What follows is a table of 12 crystals of three elements. The band gaps in it were calculated at the rSCAN level with GPAW 26.7.0. The crystal structures were relaxed beforehand with PBEsol, not with the method used for these values. Unlike the other columns, the mean atomic mass is simply worked out from the formula.

| crystal | band gap (eV) | mean atomic mass (u) |
|---|---|---|
| Na2HCl (P4/mmm) | 3.96 | 20.6 |
| ZrSi5N8 (F-43m) | 3.74 | 24.6 |
| CaAl2Se4 (I-4) | 3.54 | 58.6 |
| LiCrS2 (C2/m) | 1.56 | 30.8 |
| Sr2MnO4 (I4/mmm) | 1.33 | 42.0 |
| Li4PCl (R-3m) | 1.09 | 15.7 |
| FeSeS (P2/m) | 0.80 | 55.6 |
| GaAlSb2 (P3m1) | 0.53 | 85.1 |
| Ga3InAs4 (Cm) | 0.42 | 78.0 |
| CsCuI3 (C222_1) | 0.17 | 115.4 |
| VCo2Sn (Heusler) | 0.00 | 71.9 |
| TaInS2 (P-6m2) | 0.00 | 90.0 |

As a rough rule, crystals with a larger band gap here tend to have a lower mean atomic mass, though not in every case. For CaAl2Se4 and Li4PCl, the band gap is 3.54 eV and 1.09 eV, and the mean atomic mass is 58.6 u and 15.7 u. Here the crystal with the larger band gap has the higher mean atomic mass, against the tendency. A further case is GaAlSb2 against VCo2Sn. With 0.53 eV against 0.00 eV, GaAlSb2 has the larger band gap, but its mean atomic mass is higher: 85.1 u against 71.9 u.